**Effective hole mass and band gap of crystals that contain oxygen**

Here are 11 crystals that contain oxygen with their effective hole mass and band gap. The values come from LDA calculations run in SIESTA. Structures: relaxed earlier with PBEsol, then used as they were. Mean atomic mass comes from the formula alone, not from the calculations.

| crystal | structure | hole mass (mₑ) | mean atomic mass (u) | band gap (eV) |
|---|---|---|---|---|
| BaCO3 | Pnma | 3.40 | 39.47 | 4.4 |
| Al3InO6 | R3 | 2.22 | 29.18 | 3.6 |
| LiNbO3 | C2/m | 1.46 | 29.57 | 3.6 |
| BaSrHf2O6 | Pmc2_1 | 1.23 | 67.79 | 3.5 |
| TaNbAl2O8 | Pnc2 | 1.41 | 37.98 | 2.8 |
| AlGa2InO6 | R3 | 1.65 | 37.72 | 2.6 |
| ZrSO | P2_13 | 0.62 | 46.43 | 2.3 |
| MgGaInO4 | Imma | 1.35 | 38.98 | 2.2 |
| Mg4Ta2O9 | P321 | 1.54 | 40.21 | 1.1 |
| Sr2NbGaO6 | P4/mmm | 1.29 | 43.39 | 0.7 |
| In6AsPO8 | P23 | 0.24 | 57.68 | 0.3 |

As a rule, though with exceptions, the effective hole mass is smaller where the mean atomic mass is higher. BaCO3 and LiNbO3 go against this. BaCO3 has the higher mean atomic mass of the two (39.47 u against 29.57 u), yet its effective hole mass is larger: 3.40 mₑ against 1.46 mₑ.

A further exception: Mg4Ta2O9 has a higher mean atomic mass than TaNbAl2O8 (40.21 u and 37.98 u), and still its effective hole mass of 1.54 mₑ is larger than the 1.41 mₑ of TaNbAl2O8. The effective hole mass runs from 0.24 mₑ for In6AsPO8 up to 3.40 mₑ for BaCO3.